The table below lists the surface energy, density of states near the Fermi level and mean nearest-neighbour distance of 8 films with (0001) faces that contain titanium. All values were calculated with PBEsol in VASP.

```
crystal,crystal structure,film,surface energy (J/m²),DOS within 0.2 eV of the Fermi level (states/eV per atom),mean nearest-neighbour distance (Å)
TiCoO3(0001),R-3,13.8 Å,0.91,0.7,1.887
TiOF(0001),R-3m,5.8 Å,0.24,0.7,2.083
TiNi3(0001),P6_3/mmc,10.3 Å,2.44,0.9,2.450
TiW2(0001),CdI2 type,8.2 Å,3.92,1.0,2.571
Ti(0001),hcp,9.2 Å,2.15,1.7,2.704
Ti3In(0001),P6_3/mmc,9.5 Å,1.86,1.7,2.776
Ti3Pb(0001),P6_3/mmc,9.5 Å,1.56,1.5,2.783
Ti3Ag(0001),P6_3/mmc,9.6 Å,1.89,1.7,2.798
```

In this table, a higher density of states near the Fermi level mostly comes with a larger mean nearest-neighbour distance. We should read this as a tendency, since not every pair of crystals follows it. We can see an exception when we compare Ti(0001) with Ti3Pb(0001). Ti(0001) has the higher density of states near the Fermi level (1.7 states/eV per atom against 1.5 states/eV per atom), and yet its mean nearest-neighbour distance of 2.704 Å is smaller than the 2.783 Å of Ti3Pb(0001).